The table lists the lattice parameter a and Fermi velocity of 7 crystals with the fluorite structure, calculated with AM05 in SIESTA 5.4.2. The values of mean atomic mass were taken from the formulas and were not part of the computed results.

```
crystal,a (Å),mean atomic mass (u),mean Fermi velocity (×10⁵ m/s)
TaAl2,6.188,78.3,3.8
NbAl2,6.186,49.0,3.8
NiW2,5.702,142.1,3.9
HfSi2,6.173,78.2,5.3
RuSi2,5.632,52.4,5.8
NiSi2,5.389,38.3,6.7
CoSi2,5.317,38.4,7.5
```

On the whole, the lattice parameter a and the Fermi velocity moved in opposite directions: crystals whose lattice parameter a was larger mostly had a lower Fermi velocity. For HfSi2 and NiW2, the relation was reversed: HfSi2 had the larger lattice parameter a (6.173 Å, compared with 5.702 Å), yet its Fermi velocity (5.3 ×10⁵ m/s) was higher than that of NiW2 (3.9 ×10⁵ m/s).